Calculated band gaps for crystals that contain lithium

For 11 crystals that contain lithium, band gaps were calculated with G0W0@PBEsol, using VASP. The table gives the results. These calculations used structures already relaxed with PBEsol. The mean atomic mass is not a calculated result. It follows from the formula.

```
crystal               band gap (eV)  mean atomic mass (u)
Li3PO4 (Pmn2_1)                8.91                  14.5
Li2S (antifluorite)            4.95                  15.3
Li2O (antifluorite)            7.38                  10.0
KLiTe (P4/nmm)                 3.79                  57.9
LiS (P6_3/mmc)                 2.58                  19.5
LiSbS2 (R-3m)                  1.41                  48.2
NaLi3F4 (Pm-3m)               12.25                  15.0
Li2Te (antifluorite)           3.56                  47.2
Li2Se (antifluorite)           4.34                  31.0
Li2HCl (R-3m)                  6.10                  12.6
SrLi2SnS4 (I-42m)              3.88                  43.6
```

NaLi3F4 has the largest band gap in the table, 12.25 eV. LiSbS2 has the smallest, 1.41 eV. Mostly, the mean atomic mass is lower in crystals whose band gap is larger. KLiTe and LiS go against this. KLiTe has the larger band gap (3.79 eV against 2.58 eV), yet its mean atomic mass is higher: 57.9 u against 19.5 u. Of the crystals listed, 4 contain sulfur. For them the band gap averages 3.21 eV. The remaining crystals average 6.62 eV. Only one element changes in the series Li2O 7.38 eV, Li2S 4.95 eV, Li2Se 4.34 eV, Li2Te 3.56 eV. The band gap falls at every step down the group.